Results for crystals of three elements: band gaps

The table lists the band gaps of 7 crystals of three elements, which we calculate with PBE0 in PySCF 2.15.1. We relax the crystal structures with PBEsol before these calculations. The formula alone gives the mean atomic mass, so this column is not a calculated result.

| crystal | structure | mean atomic mass (u) | band gap (eV) |
|---|---|---|---|
| CsK3Br4 | Pm-3m | 71.2 | 6.1 |
| TiGeO4 | Cmmm | 30.7 | 3.5 |
| Sr4Te3S | Pm-3m | 95.7 | 3.5 |
| TiSiO4 | Cmmm | 23.3 | 3.3 |
| Al2AsP | Pmn2_1 | 40.0 | 2.8 |
| B2PN | P3m1 | 16.7 | 1.8 |
| ZnHg2Te3 | I-4m2 | 141.6 | 0.9 |

CsK3Br4 has the largest band gap in the table, 6.1 eV, and ZnHg2Te3 has the smallest band gap, 0.9 eV. For these crystals, the band gap tells us little about the mean atomic mass: the two show no clear relation.